# Films that contain aluminium, with computed electron affinity, ionisation energy and minimum direct gap

Calculations with HSEsol in VASP were carried out for 18 films that contain aluminium, and the resulting electron affinity, ionisation energy and minimum direct gap are tabulated below. Before the values were computed, the structures were relaxed with PBE.

| crystal | crystal structure | film | electron affinity (eV) | ionisation energy (eV) | minimum direct gap (eV) |
|---|---|---|---|---|---|
| AlP(110) | zinc blende | 3.9 Å | 3.5 | 6.585 | 3.19 |
| AlN(10-10) | wurtzite | 5.4 Å | 2.9 | 6.558 | 3.79 |
| AlB2N3(100) | Imm2 | 4.1 Å | 4.0 | 6.399 | 2.52 |
| LaAlCu2O4(11-20) | – | 8 Å, Al at the surface | 2.9 | 6.357 | 3.53 |
| Al2InP3(11-20) | P3m1 | 6.0 Å | 4.8 | 6.047 | 1.31 |
| Al3As2P(11-20) | P3m1 | 8.0 Å | 4.1 | 5.996 | 2.08 |
| Al5As4P(11-20) | R3m | 8.0 Å | 4.1 | 5.935 | 2.12 |
| Al3InSb2P2(010) | Cm | 6.3 Å | 4.8 | 5.669 | 0.94 |
| AlIn2As2P(11-20) | P3m1 | 8.4 Å | 3.8 | 5.652 | 1.86 |
| AlB2P3(11-20) | P3m1 | 8.5 Å | 4.6 | 5.641 | 1.48 |
| GaAlAs2(11-20) | R3m | 8.1 Å | 3.9 | 5.638 | 2.07 |
| Al2InAs3(010) | Imm2 | 18.7 Å | 4.1 | 5.590 | 1.81 |
| AlInSbP(11-20) | P3m1 | 8.6 Å | 3.8 | 5.583 | 1.83 |
| Al5SbAs3P(010) | Imm2 | 8.2 Å | 4.1 | 5.497 | 1.84 |
| Sc2AlInN4(11-20) | P3m1 | 6.9 Å | 2.6 | 5.189 | 2.55 |
| AlGa2Sb3(100) | Imm2 | 6.6 Å | 4.5 | 5.152 | 1.12 |
| YScAlInN4(010) | Cm | 8.8 Å | 2.6 | 4.825 | 2.24 |
| ScAlN2(110) | P4/mmm | 4.3 Å | 2.2 | 4.272 | 2.08 |

- A tendency can be seen in the table: where the minimum direct gap is larger, the electron affinity is usually smaller.
- If AlP(110) is compared with ScAlN2(110), the tendency is seen to be reversed. The minimum direct gap of AlP(110) (3.19 eV) is larger than that of ScAlN2(110) (2.08 eV), whereas its electron affinity (3.5 eV) is larger than that of ScAlN2(110) (2.2 eV).
- If the crystals that contain scandium are taken separately, 3 in number, their mean electron affinity is found to be 2.5 eV, compared with 4.0 eV for the remainder.